### Table of Young's modulus, Debye temperature, longitudinal speed of sound and bulk modulus for crystals that contain zirconium

Calculated Young's modulus, Debye temperature, longitudinal speed of sound and bulk modulus are given for 6 crystals that contain zirconium. The calculations used SevenNet-0 and were run in SevenNet 0.13.0.

| crystal | Young's modulus (GPa) | elastic Debye temperature (K) | longitudinal speed of sound (km/s) | bulk modulus (GPa) |
|---|---|---|---|---|
| ZrHf3N4 (Cmmm) | 252 | 411 | 5.8 | 275 |
| ZrGeO4 (Cmmm) | 249 | 618 | 7.7 | 196 |
| ZrTaVN3 (P-6) | 161 | 383 | 6.0 | 240 |
| Ca6ZrO8 (Fm-3m) | 147 | 558 | 7.2 | 98 |
| ZrAlW2C4 (C2/m) | 102 | 286 | 5.9 | 306 |
| ZrMn2 (cubic Laves) | 49 | 206 | 5.0 | 173 |

The highest Debye temperature in the table belongs to ZrGeO4 (618 K), the lowest to ZrMn2 (206 K). A higher longitudinal speed of sound mostly goes with a higher Debye temperature in this set. ZrTaVN3 and ZrHf3N4 do not follow this tendency. ZrTaVN3 has the higher longitudinal speed of sound (6.0 km/s against 5.8 km/s), but its Debye temperature (383 K) is lower than that of ZrHf3N4 (411 K).